A survey of crystals that contain silicon: computed band gaps

Gathered in the table are 11 crystals that contain silicon, together with their band gaps as calculated with GPAW using MS2. Before these calculations, all structures were relaxed using PBE. The mean atomic mass given in the table is not a calculated result but follows directly from the chemical formula.

\begin{tabular}{lrrr}
\hline
crystal & structure & band gap (eV) & mean atomic mass (u) \\
\hline
SiGe & Ama2 & 0.82 & 50.36 \\
SiGe & P-3m1 & 0.48 & 50.36 \\
Si4Ge3C & P-43m & 0.00 & 42.78 \\
Ni3RuSi8 & Pm-3m & 0.00 & 41.82 \\
SnSiO4 & C2 & 3.26 & 35.13 \\
SnSiO4 & Cmmm & 2.23 & 35.13 \\
MgZnSi2O6 & R3 & 4.60 & 24.18 \\
LiAlSiGeO6 & C2 & 4.44 & 23.06 \\
MgSiO3 & R32 & 5.38 & 20.08 \\
Si3N4 & Fd-3m & 3.74 & 20.04 \\
SiO2 & P4\_12\_12 & 5.93 & 20.03 \\
\hline
\end{tabular}

In most of these crystals a higher mean atomic mass is matched by a smaller band gap, although this holds as a tendency rather than a rule. One departure from the trend concerns SiGe (Ama2) and Ni3RuSi8. Although the mean atomic mass of SiGe (Ama2) is higher, at 50.36 u compared with 41.82 u, its band gap is larger, 0.82 eV against 0.00 eV.